The table lists the electron affinity, band gap and surface energy of 8 films with (010) faces that contain oxygen. All values were calculated with PBEsol in the unnamed plane-wave code.

| crystal | crystal structure | film | electron affinity (eV) | band gap (eV) | surface energy (J/m²) |
|---|---|---|---|---|---|
| Li2O(010) | Pnma | 4.6 Å | 1.3 | 2.48 | 0.8 |
| ZrO2(010) | Pca2_1 | 5.1 Å | 3.9 | 3.34 | 1.6 |
| ZrGeO4(010) | Cmmm | 13.4 Å | 6.1 | 1.25 | 1.1 |
| MgZnO2(010) | C2/m | 4.5 Å | 4.3 | 0.18 | 2.1 |
| TaNbO5(010) | P2_1/m | 7.7 Å | 4.0 | 2.44 | 0.7 |
| MgZn3O4(010) | Cm | 6.5 Å | 4.1 | 1.80 | 1.1 |
| Sc2TiSiO7(010) | Cm | 4.3 Å | 2.1 | 3.26 | 1.4 |
| SrZnO2(010) | Pnma | 8.3 Å | 2.7 | 1.58 | 1.4 |

The band gap is largest for ZrO2(010) (3.34 eV) and smallest for MgZnO2(010) (0.18 eV). Crystals with a larger electron affinity mostly have a smaller band gap. One exception is ZrO2(010). It has a larger electron affinity than Li2O(010) (3.9 eV against 1.3 eV), but a larger band gap (3.34 eV against 2.48 eV). A further exception is TaNbO5(010) compared with SrZnO2(010). The electron affinity of TaNbO5(010) is larger, 4.0 eV compared with 2.7 eV. Yet its band gap, 2.44 eV, is larger than the 1.58 eV of SrZnO2(010). The 3 crystals that contain zinc have a mean band gap of 1.19 eV. The others have a mean of 2.55 eV.